## Defect formation energy and maximum shift of a host atom of point defects in crystals that contain silicon, calculated values

The following table holds 7 point defects in crystals that contain silicon together with their defect formation energy and maximum shift of a host atom, all calculated by me with MACE-MPA-0+D3(BJ) in MACE.

```json
[
  {"crystal": "In2Si2O7", "crystal structure": "C2/m", "defect": "Si-on-In antisite, cell of 33 atoms", "defect formation energy (eV)": -1.082, "max. shift of a host atom (Å)": 0.658},
  {"crystal": "HfPtSi", "crystal structure": "half-Heusler", "defect": "Pt vacancy, cell of 23 atoms", "defect formation energy (eV)": 2.878, "max. shift of a host atom (Å)": 0.301},
  {"crystal": "Zn2SiO4", "crystal structure": "I-42d", "defect": "H interstitial, cell of 29 atoms", "defect formation energy (eV)": 0.494, "max. shift of a host atom (Å)": 0.274},
  {"crystal": "Li4Cd2SiGeO8", "crystal structure": "Pm", "defect": "Cd vacancy (site 1 of 2), cell of 31 atoms", "defect formation energy (eV)": 5.159, "max. shift of a host atom (Å)": 0.241},
  {"crystal": "Si2GeO6", "crystal structure": "C2", "defect": "Ge vacancy, cell of 35 atoms", "defect formation energy (eV)": 12.639, "max. shift of a host atom (Å)": 0.225},
  {"crystal": "Si2GeSnO8", "crystal structure": "Cmmm", "defect": "Ge-on-Si antisite, cell of 24 atoms", "defect formation energy (eV)": 2.817, "max. shift of a host atom (Å)": 0.095},
  {"crystal": "SiO2", "crystal structure": "P4_12_12", "defect": "He interstitial, cell of 25 atoms", "defect formation energy (eV)": 0.166, "max. shift of a host atom (Å)": 0.040}
]
```

The defect formation energy ranges from -1.082 eV for the Si-on-In antisite in In2Si2O7 up to 12.639 eV for the Ge vacancy in Si2GeO6. Sorting the crystals by defect formation energy does not bring their maximum shift of a host atom into any recognisable order. Split into two groups, the table gives a mean defect formation energy of 6.872 eV for the 3 crystals that contain germanium and 0.614 eV for all others. For these neutral defects, the energies assume that atoms are exchanged with the pure elements.